The gap between filled and empty levels and maximum atomic spin moment of point defects in crystals that contain oxygen

Below are calculated values of the gap between filled and empty levels and maximum atomic spin moment for 8 point defects in crystals that contain oxygen. The method is r2SCAN+rVV10, and the program is VASP. The structures used here come from an earlier relaxation with HSE06.

| crystal | crystal structure | defect | gap between filled and empty levels (eV) | max. spin moment of an atom (μB) |
|---|---|---|---|---|
| SiO2 | C2/c | H-doped, cell of 24 atoms | 1.5 | 0.21 |
| AlCuO2 | P6_3/mmc | Se-doped, cell of 32 atoms | 0.3 | 0.41 |
| KPH2O4 | Fdd2 | Si-doped, cell of 32 atoms | 0.8 | 0.41 |
| MgO2 | Pa-3 | Bi-doped, cell of 48 atoms | 1.7 | 0.41 |
| BaMoO4 | I4_1/a | Ti-doped, cell of 24 atoms | 0.9 | 0.66 |
| MgO | rock salt | 6.25% Nb | 1.2 | 2.10 |
| SnO2 | Pbcn | 25% Mn | 1.9 | 2.81 |
| HfO2 | P4_2/nmc | 25% Co | 0.4 | 3.24 |

The gap between filled and empty levels is largest for SnO2 with 25% Mn, with 1.9 eV. It is smallest for Se-doped AlCuO2, with 0.3 eV. The gap between filled and empty levels does not follow the maximum atomic spin moment in any clear way in this table.